## Calculated distance to the site's neighbours and change in volume per atom of point defects in crystals that contain indium

The table lists the distance to the site's neighbours and change in volume per atom of 11 point defects in crystals that contain indium, calculated with PBE in CP2K.

| crystal | crystal structure | defect | mean distance to neighbours (Å) | change in volume (%) |
|---|---|---|---|---|
| AlInSbAs | Pmm2 | 12.5% Cd | 2.753 | 1.08 |
| GaInSbP | Pmm2 | 12.5% Hf | 2.662 | 0.12 |
| ScInN2 | P2/m | C-doped, cell of 24 atoms | 2.321 | 0.86 |
| In6PN5 | P3m1 | 16.7% Sn | 2.207 | 1.33 |
| In4SbAs3 | Amm2 | 8.33% Sn | 2.844 | 1.35 |
| InAg5Sn2 | Pmm2 | 12.5% Ga | 2.995 | -1.02 |
| Sc3In | P6_3/mmc | 16.7% Pb | 3.231 | 0.47 |
| In5As2P3 | Imm2 | 20% Zn | 2.473 | -4.93 |
| InTe | I4/mcm | 25% Se, +1% biaxial strain in the (001) plane | 2.665 | -1.91 |
| GaInTe2 | P4/mmm | 12.5% Pb | 3.148 | 1.05 |
| GaIn5As6 | Pm | Zn-doped, cell of 24 atoms | 2.507 | -2.17 |

The distance to the site's neighbours ranged from 2.207 Å for In6PN5 with 16.7% Sn to 3.231 Å for Sc3In with 16.7% Pb. The values showed no evident connection between distance to the site's neighbours and change in volume per atom. The mean distance to the site's neighbours was 2.447 Å for the 3 crystals that contain phosphorus, against 2.808 Å for the rest.